Calculations with PBEsol in VASP supply the distance to the site's neighbours and substitution energy of 10 point defects in crystals that contain aluminium, which the following table sets side by side.

```
crystal  crystal structure                                                              defect  mean distance to neighbours (Å)  substitution energy (eV)
Al3GaO6                 R3                                          Sn-doped, cell of 40 atoms                            2.170                     6.519
Al2O3                 R-3c                                          Mn-doped, cell of 40 atoms                            1.991                     4.326
AlBN2                 P3m1                                          Zn-doped, cell of 36 atoms                            1.908                     4.160
AlInP2               P-4m2                                          Sn-doped, cell of 32 atoms                            2.592                     1.973
TaAlOs2            Heusler                                          Zn-doped, cell of 32 atoms                            2.693                     1.501
Al2Pt         antifluorite                                          Zn-doped, cell of 24 atoms                            2.590                     0.861
Al6Co               I4/mmm                                          Mn-doped, cell of 35 atoms                            2.452                     0.843
AlInAsP                R3m                                          Zn-doped, cell of 28 atoms                            2.383                     0.669
Al3Ir           Cu3Au type                                          Ru-doped, cell of 32 atoms                            2.710                     0.535
Al2Cu                P-3m1  Ag-doped, +2% biaxial strain in the (0001) plane, cell of 27 atoms                            2.770                     0.172
```

No crystal here has a distance to the site's neighbours above that of Ag-doped Al2Cu, 2.770 Å, and none falls below that of Zn-doped AlBN2, 1.908 Å. The table shows an opposing tendency: a larger distance to the site's neighbours usually goes with a lower substitution energy. With a distance to the site's neighbours of 2.592 Å, Sn-doped AlInP2 outranks Zn-doped AlInAsP at 2.383 Å. Its substitution energy, however, comes out higher: 1.973 eV for Sn-doped AlInP2 against 0.669 eV for Zn-doped AlInAsP. The defects carry no charge. Their energies treat atoms as exchanged with the pure elements.